The work function and net spin moment per atom of films that contain iron from calculations

In this section we compare 14 films that contain iron. With LDA in GPAW, we calculate their work function and net spin moment per atom, which the table lists. We first relax all structures with PBEsol and then carry out the calculations on them.

| crystal | crystal structure | film | work function (eV) | net moment per atom (μB) |
|---|---|---|---|---|
| FeCo2NiB4(010) | – | 8 Å, Ni at the surface | 5.4 | 0.11 |
| FeCoMoB4(001) | – | 12 Å, Fe at the surface | 5.1 | 0.16 |
| TiMnFe2Sb2(110) | – | 8 Å, Mn at the surface | 4.6 | 0.39 |
| FeTe(11-20) | NiAs type | 4.0 Å | 4.6 | 0.62 |
| BaFe2AsP(100) | I4mm | 3.8 Å | 4.5 | 0.76 |
| FeSe(10-10) | NiAs type | 12.9 Å | 4.9 | 0.91 |
| LiFe6Ge4(0001) | R-3m | 6.4 Å | 4.9 | 0.92 |
| FeCo2Pt(110) | – | 8 Å, Pt at the surface | 5.6 | 1.60 |
| FeCo2(0001) | – | 12 Å, Co at the surface | 5.4 | 1.72 |
| FePt(110) | P4/mmm | 3.8 Å | 5.4 | 1.75 |
| FeCo3(111) | Cu3Au type | 6.0 Å | 4.3 | 1.87 |
| Fe2CoPd(110) | P4/mmm | 5.7 Å | 5.1 | 1.95 |
| FeCo(001) | – | 8 Å, Fe at the surface | 5.2 | 2.15 |
| Fe3Co(010) | Cmmm | 5.9 Å | 4.4 | 2.35 |

For this set of crystals, knowing the net spin moment per atom tells us little about the work function. Of all the crystals here, Fe3Co(010) shows the largest net spin moment per atom, at 2.35 μB, while FeCo2NiB4(010) shows the smallest net spin moment per atom, at 0.11 μB.